We calculated mean nearest-neighbour distance and formation energy for 9 crystals of space group I4/mcm with MACE-MPA-0, running MACE. The values follow.

| crystal | mean nearest-neighbour distance (Å) | formation energy (eV/atom) |
|---|---|---|
| ScAlO3 | 1.92 | -3.2220 |
| YAlO3 | 1.98 | -3.4106 |
| LaAlO3 | 2.04 | -3.4650 |
| PbTiO3 | 2.13 | -2.4349 |
| Ba3GaO5 | 2.26 | -2.4105 |
| PbSe2 | 2.68 | -0.3376 |
| GaTlSe2 | 2.68 | -0.5832 |
| Zr2Fe | 2.71 | -0.1375 |
| Th2Au | 3.14 | -0.4277 |

Where the mean nearest-neighbour distance is larger, the formation energy is mostly higher too. An exception is LaAlO3. Its mean nearest-neighbour distance, 2.04 Å, is larger than that of ScAlO3, 1.92 Å, but its formation energy, -3.4650 eV/atom, is lower than the -3.2220 eV/atom of ScAlO3. Mean nearest-neighbour distance ranges from 1.92 Å for ScAlO3 to 3.14 Å for Th2Au. The mean nearest-neighbour distance rises at every step of ScAlO3 1.92 Å, YAlO3 1.98 Å, LaAlO3 2.04 Å, where a single element is replaced by the next one down its group.